Calculations with PET-OMAD-S in UPET provided the mean nearest-neighbour distances of 11 crystals that contain hafnium, which are summarized in the table below. Only the mean atomic mass is not a calculated quantity here. It is fixed by the formula.

| crystal | structure | mean atomic mass (u) | mean nearest-neighbour distance (Å) |
|---|---|---|---|
| Li8HfO6 | R-3 | 22.00 | 1.92 |
| Hf3GeO8 | P-43m | 61.34 | 1.95 |
| HfTi2CN2 | Imm2 | 52.37 | 2.13 |
| ZrHfNb2O8 | P2/m | 48.63 | 2.15 |
| Hf3Nb3C4 | P3m1 | 86.22 | 2.19 |
| ZrHfN2 | P-3m1 | 74.43 | 2.25 |
| Hf2AlC | R-3m | 98.99 | 2.43 |
| HfTi2WSi4 | Pm | 71.30 | 2.50 |
| HfNi4Sn | F-43m | 88.66 | 2.55 |
| HfTaSi | Ima2 | 129.17 | 2.64 |
| Hf3Ti2Ga3 | P6_3/mcm | 105.05 | 2.72 |

The mean nearest-neighbour distance and the mean atomic mass tend to rise together: a larger mean nearest-neighbour distance usually comes with a higher mean atomic mass. Not every pair follows the rule. For ZrHfNb2O8 the mean nearest-neighbour distance is 2.15 Å and for Hf3GeO8 it is 1.95 Å, yet the mean atomic mass of ZrHfNb2O8 (48.63 u) is lower than that of Hf3GeO8 (61.34 u). Of all entries, Li8HfO6 shows the smallest mean nearest-neighbour distance, 1.92 Å, and Hf3Ti2Ga3 the largest, 2.72 Å. These calculations say nothing about whether all of the crystals can be made, and some of them have so far been described only on paper.